### Calculated maximum atomic spin moment and density of states near the Fermi level of films that contain copper

The values below are calculated, not measured. They give the maximum atomic spin moment and density of states near the Fermi level of 12 films that contain copper, from r2SCAN runs in VASP 6.6.1. The atomic positions and cells had been relaxed with PBEsol before these runs.

```json
[
  {"crystal": "AlCoCu(110)", "crystal structure": "half-Heusler", "film": "7.7 Å", "max. spin moment of an atom (μB)": 1.97, "DOS within 0.2 eV of the Fermi level (states/eV per atom)": 0.467},
  {"crystal": "CoCu5(001)", "crystal structure": "P2/m", "film": "6.2 Å", "max. spin moment of an atom (μB)": 1.79, "DOS within 0.2 eV of the Fermi level (states/eV per atom)": 0.490},
  {"crystal": "Co2NiCu2(001)", "crystal structure": "Immm", "film": "6.2 Å", "max. spin moment of an atom (μB)": 2.03, "DOS within 0.2 eV of the Fermi level (states/eV per atom)": 0.959},
  {"crystal": "Ni2Cu(0001)", "crystal structure": "–", "film": "12 Å, Cu at the surface", "max. spin moment of an atom (μB)": 0.72, "DOS within 0.2 eV of the Fermi level (states/eV per atom)": 0.998},
  {"crystal": "CrCuSe2(11-20)", "crystal structure": "R3m", "film": "7.4 Å", "max. spin moment of an atom (μB)": 3.36, "DOS within 0.2 eV of the Fermi level (states/eV per atom)": 0.180},
  {"crystal": "CoCu2(311)", "crystal structure": "fluorite", "film": "8.2 Å", "max. spin moment of an atom (μB)": 1.97, "DOS within 0.2 eV of the Fermi level (states/eV per atom)": 0.537},
  {"crystal": "MnCu2Sn(001)", "crystal structure": "Cmcm", "film": "6.5 Å", "max. spin moment of an atom (μB)": 4.11, "DOS within 0.2 eV of the Fermi level (states/eV per atom)": 0.392},
  {"crystal": "Cu3SeO2(101)", "crystal structure": "–", "film": "8 Å, Se at the surface", "max. spin moment of an atom (μB)": 0.47, "DOS within 0.2 eV of the Fermi level (states/eV per atom)": 0.323},
  {"crystal": "NiCu3(11-20)", "crystal structure": "R-3m", "film": "7.5 Å", "max. spin moment of an atom (μB)": 0.62, "DOS within 0.2 eV of the Fermi level (states/eV per atom)": 0.478},
  {"crystal": "Nd2CuO4(100)", "crystal structure": "I4/mmm", "film": "3.9 Å", "max. spin moment of an atom (μB)": 2.58, "DOS within 0.2 eV of the Fermi level (states/eV per atom)": 0.553},
  {"crystal": "NiCu(11-20)", "crystal structure": "R-3m", "film": "4.9 Å", "max. spin moment of an atom (μB)": 0.74, "DOS within 0.2 eV of the Fermi level (states/eV per atom)": 0.809},
  {"crystal": "CoCu(100)", "crystal structure": "C2/m", "film": "12.1 Å", "max. spin moment of an atom (μB)": 1.89, "DOS within 0.2 eV of the Fermi level (states/eV per atom)": 0.604}
]
```

- Of all crystals here, Ni2Cu(0001) has the highest density of states near the Fermi level. Its value is 0.998 states/eV per atom. The lowest density of states near the Fermi level belongs to CrCuSe2(11-20), with 0.180 states/eV per atom.
- The maximum atomic spin moment does not follow the density of states near the Fermi level in any clear way here.
- The mean density of states near the Fermi level is 0.811 states/eV per atom for the 4 crystals that contain nickel, and 0.443 states/eV per atom for the rest.